Surface energy and work function of films that contain carbon

For 8 films that contain carbon I computed the surface energy and work function with PBEsol in GPAW with local orbitals, and the results are collected in the table below.

```
crystal            crystal structure    film  surface energy (J/m²)  work function (eV)
Si2Ge3C(11-20)                  P3m1   5.6 Å                  0.802                4.67
Si3GeC2(11-20)                  P3m1   6.5 Å                  1.027                4.53
Ga2InTl3C3(10-10)              P-62m  21.4 Å                  1.078                3.77
SiSnC(11-20)                    P3m1   5.5 Å                  1.417                4.70
TiNbCN(110)                   P4/mmm   8.7 Å                  1.737                3.51
Co2W2SeC(100)                 Pmn2_1   7.6 Å                  1.778                4.75
HfC(001)                   rock salt  11.6 Å                  2.059                4.31
Ta2GaC(10-10)               P6_3/mmc  13.4 Å                  3.194                4.29
```

Comparing the surface energy with the work function row by row, no consistent pattern shows up. Averaged over the 3 entries that contain silicon, the work function is 4.63 eV, while the remaining crystals average 4.13 eV. Of all the entries, Co2W2SeC(100) shows the largest work function (4.75 eV) and TiNbCN(110) the smallest (3.51 eV).